Data for crystals of two elements: minimum optical phonon frequency, Fermi velocity and maximum zone-centre phonon frequency without LO shift

Listed here are the minimum optical phonon frequency, Fermi velocity and maximum zone-centre phonon frequency without LO shift of 14 crystals of two elements, each value calculated with PBEsol in VASP.

```
crystal             min. optical phonon at Γ (cm⁻¹)  mean Fermi velocity (×10⁵ m/s)  max. phonon at Γ, no LO shift (cm⁻¹)
MnGa (P4/mmm)                                197.73                             5.2                                   273
YTe (WC type)                                161.35                             2.7                                   183
HfTe2 (CdI2 type)                            103.35                             5.2                                   183
NiSe (P4_2/mmc)                              119.77                             2.5                                   316
Zn3In (Cu3Au type)                            52.30                            15.6                                   161
PtRh (R-3m)                                  125.73                             4.4                                   232
PdGe2 (fluorite)                             151.76                             8.8                                   173
LaGe2 (P6/mmm)                                26.01                             5.4                                   198
Ti3Sn (Fm-3m)                                160.48                             2.0                                   250
AgMo (Pmma)                                 -107.34                             3.9                                   207
TaP (WC type)                                346.92                             3.7                                   367
AlRh2 (I4/mmm)                               123.66                             3.0                                   351
YHg2 (P6/mmm)                                 39.15                             6.3                                   137
CoMo (Pmma)                                   95.27                             3.9                                   264
```

Crystals with a higher Fermi velocity mostly have a lower maximum zone-centre phonon frequency without LO shift. The tendency does not hold for MnGa and YTe. The Fermi velocity of MnGa is higher (5.2 ×10⁵ m/s against 2.7 ×10⁵ m/s), but its maximum zone-centre phonon frequency without LO shift (273 cm⁻¹) is higher than that of YTe (183 cm⁻¹). TaP and Ti3Sn also go against the tendency: TaP has the higher Fermi velocity (3.7 ×10⁵ m/s against 2.0 ×10⁵ m/s), yet its maximum zone-centre phonon frequency without LO shift is higher than that of Ti3Sn (367 cm⁻¹ against 250 cm⁻¹). The maximum zone-centre phonon frequency without LO shift of TaP, 367 cm⁻¹, is the highest in the table, and that of YHg2, 137 cm⁻¹, is the lowest. A negative value among the phonon frequencies below marks an imaginary frequency, and a structure with such a mode is not stable in this form.